### Results: width of the top valence band, volume per atom and band gap of crystals of space group Pm-3n

The table below lists the width of the top valence band, volume per atom and band gap of 6 crystals of space group Pm-3n, as calculated with PBEsol in the unnamed code.

```
crystal	top valence band width (eV)	volume per atom (Å³)	band gap (eV)
MgO	0.83	14.6	2.84
InP	1.35	31.6	0.65
AlN	1.49	12.7	2.54
GaAs	1.66	28.4	0.28
SiC	2.21	12.6	1.75
BN	3.15	7.2	4.39
```

The band gaps range from 0.28 eV for GaAs to 4.39 eV for BN. In general, the volume per atom is smaller where the band gap is larger. A counterexample is MgO, whose band gap (2.84 eV) is larger than that of SiC (1.75 eV) but whose volume per atom (14.6 Å³) is larger than the value for SiC (12.6 Å³).